Computed band gap and lattice parameter a for crystals of space group Fm-3m that contain oxygen

For 11 crystals of space group Fm-3m that contain oxygen, the band gap and lattice parameter a were calculated with AM05. The calculations were performed with VASP, and the results are collected in the table. The mean atomic mass is not a calculated quantity. It follows directly from the chemical formula.

| crystal | mean atomic mass (u) | band gap (eV) | a (Å) |
|---|---|---|---|
| CaAsO3 | 32.60 | 0.406 | 7.76 |
| ZnWPb2O6 | 75.96 | 2.482 | 7.97 |
| PbAsO3 | 66.02 | 0.566 | 7.92 |
| Ba2MgWO6 | 57.88 | 2.799 | 8.09 |
| Ba2ZnWO6 | 61.99 | 2.869 | 8.10 |
| Sr2TaAlO6 | 47.92 | 3.603 | 7.79 |
| Ba2TaBiO6 | 76.06 | 2.542 | 8.59 |
| ScTaPb2O6 | 73.63 | 2.568 | 8.10 |
| GeAsO3 | 39.11 | 0.674 | 7.73 |
| TiTaGe2O6 | 47.01 | 0.000 | 7.84 |
| Mg2HfTiO6 | 37.10 | 1.268 | 7.84 |

- Where the lattice parameter a is larger, the mean atomic mass is mostly higher too.
- An exception to this trend is Ba2ZnWO6: its lattice parameter a is larger than that of ZnWPb2O6 (8.10 Å vs 7.97 Å), yet its mean atomic mass is lower (61.99 u vs 75.96 u).
- An additional case in which the trend is not obeyed is given by Ba2MgWO6 and PbAsO3. Of the two, the larger lattice parameter a is found for Ba2MgWO6, at 8.09 Å versus 7.92 Å, while the mean atomic mass of Ba2MgWO6 is lower, at 57.88 u versus 66.02 u.

Calculations with AM05 typically underestimate band gaps compared with measurement.